This table covers 11 crystals that contain boron. Their band gaps come from G0W0@PBE calculations run in VASP 6.6.1. All calculations use structures previously relaxed with PBE. The mean atomic mass is not a calculated result but follows from the formula.

| crystal | structure | mean atomic mass (u) | band gap (eV) |
|---|---|---|---|
| NaBF4 | Cmcm | 18.3 | 12.497 |
| ScB3O6 | C2 | 17.3 | 7.558 |
| BC2N | P222_1 | 12.2 | 3.538 |
| Sc2Al3BN6 | P3m1 | 22.1 | 3.301 |
| BNO2 | Pmm2 | 14.2 | 3.178 |
| B2TeS2 | I4_1md | 42.7 | 2.818 |
| LiBS2 | R3m | 20.5 | 2.205 |
| AlB3P4 | P-43m | 22.9 | 1.691 |
| GaInBN3 | P3m1 | 39.6 | 1.526 |
| B3SbAsP | P3m1 | 43.3 | 1.065 |
| GaIn2BN4 | Pm | 45.8 | 1.002 |

In most pairs, the crystal with the larger band gap has the lower mean atomic mass. NaBF4 and BC2N run against this tendency: NaBF4 has the larger band gap (12.497 eV against 3.538 eV), yet its mean atomic mass is higher, 18.3 u against 12.2 u.

Likewise, the band gap of B2TeS2 is larger than that of AlB3P4, 2.818 eV against 1.691 eV, yet the mean atomic mass of B2TeS2 is higher, 42.7 u against 22.9 u. The band gap ranges from 1.002 eV for GaIn2BN4 to 12.497 eV for NaBF4.